**Electron affinity and band gap of sheets that contain iodine: calculated values**

The table lists the electron affinity and band gap of 7 sheets that contain iodine, as calculated with PBEsol in the unnamed plane-wave code.

\begin{tabular}{lrr}
\hline
crystal & electron affinity (eV) & band gap (eV) \\
\hline
SrIF & 2.2 & 4.54 \\
BaSrI2F2 & 2.4 & 4.36 \\
PbI2 & 3.9 & 2.45 \\
MgCdI4 & 4.0 & 2.31 \\
CrIO & 4.4 & 0.18 \\
CrIBr2 & 4.5 & 1.37 \\
YTe2I2 & 4.5 & 1.02 \\
\hline
\end{tabular}

Where the band gap is larger, the electron affinity is mostly smaller. An exception is found in CrIBr2 and CrIO: the band gap of CrIBr2 is larger (1.37 eV against 0.18 eV), yet its electron affinity is larger (4.5 eV against 4.4 eV).